Crystals that contain sulfur: band gap, density and mean nearest-neighbour distance

Here 8 crystals that contain sulfur are set side by side by their band gap, density and mean nearest-neighbour distance. Every value was computed with revPBE using Quantum ESPRESSO. Band gaps from revPBE generally fall below the measured gaps.

```
crystal            band gap (eV)  density (g/cm³)  mean nearest-neighbour distance (Å)
LuS (rock salt)            0.000            8.765                                 2.70
Hf3P2S3 (P-62m)            0.000            7.263                                 2.57
RuS2 (Pa-3)                0.611            6.025                                 2.27
SrSnS3 (Amm2)              0.000            3.830                                 2.71
LiInS2 (I-42d)             2.198            3.218                                 2.49
SrMgS2 (R-3m)              2.828            3.169                                 2.79
BeS (zinc blende)          3.294            2.305                                 2.13
MgS (zinc blende)          3.434            1.982                                 2.48
```

There is a general trend linking the two properties. Crystals whose density is higher mostly have a band gap that is smaller. The comparison between RuS2 and SrSnS3 breaks the pattern. The density is 6.025 g/cm³ for RuS2 and 3.830 g/cm³ for SrSnS3, but the band gap of RuS2, 0.611 eV, is larger than the 0.000 eV found for SrSnS3.